**Density and minimum direct gap of crystals of three elements**

Below you'll find density and minimum direct gap of 9 crystals of three elements, as calculated with HSE06 in VASP 6.6.1.

```
crystal         structure  density (g/cm³)  minimum direct gap (eV)
CdPbO3                R-3            8.717                      1.2
SrWO4              I4_1/a            6.231                      6.1
TiZnO3             I4/mcm            5.169                      3.1
SrTiO3   cubic perovskite            5.145                      3.7
CsPbI3               Pnma            5.038                      3.3
AlCuS2               R-3m            3.454                      3.4
ZnBeS2             Pmc2_1            3.393                      4.5
MgZnS2              P-4m2            3.002                      3.8
Al5InP6              P3m1            2.833                      2.5
```

Of all entries, CdPbO3 shows the highest density, 8.717 g/cm³, and Al5InP6 the lowest, 2.833 g/cm³. For these crystals, knowing the minimum direct gap tells you little about the density.